### Computed values for crystals that contain gold: effective electron mass, volume per atom and formation energy

I calculated the effective electron mass, volume per atom and formation energy of 11 crystals that contain gold with SCAN, using VASP, and put the results in the table below. The mean atomic mass in the table is taken from the formula and is not a calculation result.

```
crystal      structure  electron mass (mₑ)  volume per atom (Å³)  formation energy (eV/atom)  mean atomic mass (u)
ScAuTe2           R-3m               0.252                  32.3                      -0.806                   124
VAuO3              R-3               2.020                  12.0                      -1.536                    59
Au3AsSe3           R3c               0.258                  23.8                      -0.088                   129
TaAu3Te2S2        Cmm2               0.236                  27.1                      -0.384                   136
CsAu3Se2         P-3m1               0.332                  30.7                      -0.558                   147
CsAu3S2          P-3m1               0.356                  29.3                      -0.615                   131
Sc4Au4Ge3Sn      P-43m               0.636                  20.4                      -0.990                   109
CsAu3Te2         P-3m1               0.291                  35.0                      -0.492                   163
ScAuO2            R-3m               0.368                  13.8                      -2.488                    68
NbAu3Se4         P-43m               0.171                  26.5                      -0.386                   125
AlAuAsCl           R3m               0.264                  24.7                      -0.516                    84
```

Of all the entries, VAuO3 comes out with the largest effective electron mass (2.020 mₑ), while the smallest effective electron mass belongs to NbAu3Se4 (0.171 mₑ). In general, the formation energy goes down as the effective electron mass goes up. Where the effective electron mass is larger, the formation energy tends to be lower. It doesn't hold for every pair. For CsAu3Te2 I get an effective electron mass of 0.291 mₑ and a formation energy of -0.492 eV/atom, for ScAuTe2 an effective electron mass of 0.252 mₑ and a formation energy of -0.806 eV/atom, so CsAu3Te2 has the larger effective electron mass but its formation energy is higher. Au3AsSe3 and NbAu3Se4 break the trend as well. Au3AsSe3 has the larger effective electron mass of the two (0.258 mₑ vs. 0.171 mₑ), but its formation energy of -0.088 eV/atom is higher than the -0.386 eV/atom I get for NbAu3Se4.